Computed degree of spin polarisation near the Fermi level and maximum atomic spin moment for crystals that contain selenium

The degree of spin polarisation near the Fermi level and maximum atomic spin moment in this table rest on calculations with WC in SIESTA and cover 10 crystals that contain selenium. The crystal structures come from an earlier relaxation with a different method, PBE. The calculations do not produce the mean atomic mass. The formula alone determines it.

```
crystal	structure	mean atomic mass (u)	degree of spin polarisation (%)	max. spin moment of an atom (μB)
Zr2TiSe6	Immm	78	64.79	0.58
Fe2TeSe	P-6m2	80	51.91	2.48
SrCrCdBiSe6	F-43m	93	27.17	2.51
SrCaCrBiSe6	F-43m	86	40.46	2.60
SrCrPbBiSe6	F-43m	103	38.54	2.60
BaSrCrBiSe6	F-43m	96	41.45	2.62
MnNiTeSe	P3m1	80	38.48	3.91
MnSnSe3	R3	82	14.48	4.06
MnZnTeSe	P3m1	82	3.09	4.45
MnCdTeSe	P3m1	93	1.76	4.50
```

Zr2TiSe6 shows the highest degree of spin polarisation near the Fermi level in the table, at 64.79 %, while MnCdTeSe shows the lowest degree of spin polarisation near the Fermi level, at 1.76 %. A higher degree of spin polarisation near the Fermi level generally goes along with a smaller maximum atomic spin moment in this table, although the trend is not strict. Against the trend, the maximum atomic spin moment of BaSrCrBiSe6 is larger than that of SrCrCdBiSe6, 2.62 μB against 2.51 μB, although its degree of spin polarisation near the Fermi level is higher, 41.45 % against 27.17 %. Among the crystals that contain manganese, 4 in number, the degree of spin polarisation near the Fermi level averages 14.45 %. Among the rest it averages 44.05 %.